## Table of volume per atom and minimum direct gap for crystals that contain germanium

For 15 crystals that contain germanium the calculated volume per atom and minimum direct gap are given below. The calculations used PBEsol and were run in Quantum ESPRESSO. The mean atomic mass needs no calculation, since it follows from the formula of each crystal.

| crystal | volume per atom (Å³) | minimum direct gap (eV) | mean atomic mass (u) |
|---|---|---|---|
| SiGeO4 (P2_12_12) | 8.46 | 3.345 | 27.45 |
| Si3Ge3N8 (R-3m) | 9.08 | 2.713 | 29.59 |
| Li8GeO6 (P6_3cm) | 9.28 | 3.641 | 14.94 |
| Al4GeO8 (C2/m) | 10.00 | 3.952 | 23.73 |
| MgSc2GeO6 (P4/mmm) | 10.17 | 1.894 | 28.28 |
| ZrGe3O8 (Pmmm) | 10.36 | 1.130 | 36.43 |
| Mg4SiGeO8 (P3m1) | 10.77 | 3.926 | 23.28 |
| MgGeN2 (I-42d) | 11.78 | 2.590 | 31.24 |
| Mg2GeO4 (I-42d) | 12.08 | 3.316 | 26.46 |
| ZrGe2SnO6 (P4/mmm) | 13.29 | 1.629 | 45.12 |
| LiTlGeF6 (F-43m) | 14.30 | 4.714 | 44.22 |
| Si2GeSnO8 (P3) | 18.14 | 2.954 | 31.29 |
| Si13Ge (R3m) | 20.20 | 1.357 | 31.27 |
| GeO2 (I4/mmm) | 21.39 | 2.915 | 34.88 |
| Y2MoGeS8 (I-4m2) | 24.23 | 0.786 | 50.24 |

- The largest volume per atom in the table belongs to Y2MoGeS8 (24.23 Å³), the smallest to SiGeO4 (8.46 Å³).
- Broadly, a higher mean atomic mass comes with a larger volume per atom in this table, although the pattern is not strict.
- The tendency does not hold for Si3Ge3N8 and Mg4SiGeO8. Although Si3Ge3N8 has the higher mean atomic mass, 29.59 u compared with 23.28 u, its volume per atom of 9.08 Å³ is smaller than the 10.77 Å³ of Mg4SiGeO8.
- MgGeN2 and Si13Ge have nearly the same mean atomic mass (31.24 u and 31.27 u), but their volumes per atom differ clearly, 11.78 Å³ against 20.20 Å³.